Crystals of three elements: c-axis product of resistivity and mean free path and formation energy

Listed below are the c-axis product of resistivity and mean free path and formation energy of 7 crystals of three elements. All values were calculated with PBEsol using VASP 6.6.1.

```
crystal            c-axis product of resistivity and mean free path (×10⁻¹⁶ Ω m²)  formation energy (eV/atom)
Cu2PtRh (P4/mmm)                                                            6.285                      0.0537
LaNi2Ge2 (I4/mmm)                                                           9.625                     -0.7341
HfNbC2 (R-3m)                                                               9.915                     -0.8597
Ni2RhMo (P3m1)                                                             11.246                      0.0463
La2Y2O (P4/mmm)                                                            14.975                     -1.1556
CdCuP (P6_3/mmc)                                                           17.319                      0.0318
NiPdGe (P4/nmm)                                                            31.877                     -0.5055
```

The formation energy ranges from -1.1556 eV/atom for La2Y2O to 0.0537 eV/atom for Cu2PtRh. The formation energy and the c-axis product of resistivity and mean free path do not appear to be related in any clear way here.